## Table of densities of states near the Fermi level for crystals of four elements

For 13 crystals of four elements, we calculated the densities of states near the Fermi level with AM05 in Quantum ESPRESSO 7.5, and the results are listed in the table. The structures used here had already been relaxed with another method, r2SCAN. One column is not a result of the calculations at all: the mean atomic mass is given by the formula.

```json
[
  {"crystal": "Ti2NbVN4", "structure": "Cmmm", "mean atomic mass (u)": 37, "DOS within 0.2 eV of the Fermi level (states/eV per atom)": 0.503},
  {"crystal": "HfTiV2N4", "structure": "Pmm2", "mean atomic mass (u)": 48, "DOS within 0.2 eV of the Fermi level (states/eV per atom)": 0.619},
  {"crystal": "ZrTi2NbN4", "structure": "P4/mmm", "mean atomic mass (u)": 42, "DOS within 0.2 eV of the Fermi level (states/eV per atom)": 0.410},
  {"crystal": "Ba2VInO6", "structure": "P4/mmm", "mean atomic mass (u)": 54, "DOS within 0.2 eV of the Fermi level (states/eV per atom)": 0.082},
  {"crystal": "MgCd2SnO4", "structure": "P3m1", "mean atomic mass (u)": 54, "DOS within 0.2 eV of the Fermi level (states/eV per atom)": 0.083},
  {"crystal": "HfTi2NbN4", "structure": "P4/mmm", "mean atomic mass (u)": 53, "DOS within 0.2 eV of the Fermi level (states/eV per atom)": 0.383},
  {"crystal": "Sr2HfRuO6", "structure": "I4/m", "mean atomic mass (u)": 55, "DOS within 0.2 eV of the Fermi level (states/eV per atom)": 0.290},
  {"crystal": "TaPb2BiO6", "structure": "P4/mmm", "mean atomic mass (u)": 90, "DOS within 0.2 eV of the Fermi level (states/eV per atom)": 0.177},
  {"crystal": "TaNbMo2P4", "structure": "Amm2", "mean atomic mass (u)": 74, "DOS within 0.2 eV of the Fermi level (states/eV per atom)": 0.464},
  {"crystal": "Mn4AlInB4", "structure": "Cmmm", "mean atomic mass (u)": 40, "DOS within 0.2 eV of the Fermi level (states/eV per atom)": 0.916},
  {"crystal": "WMoSi3Ge", "structure": "Cm", "mean atomic mass (u)": 73, "DOS within 0.2 eV of the Fermi level (states/eV per atom)": 0.099},
  {"crystal": "HfTiMo2Si4", "structure": "Pmm2", "mean atomic mass (u)": 66, "DOS within 0.2 eV of the Fermi level (states/eV per atom)": 0.459},
  {"crystal": "ZnAl2GeO6", "structure": "P-6m2", "mean atomic mass (u)": 29, "DOS within 0.2 eV of the Fermi level (states/eV per atom)": 0.071}
]
```

Knowing the mean atomic mass of a crystal here tells you little about its density of states near the Fermi level. A similar mean atomic mass does not mean a similar density of states near the Fermi level. For TaNbMo2P4 the values are 74 u and 0.464 states/eV per atom, for WMoSi3Ge they are 73 u and 0.099 states/eV per atom.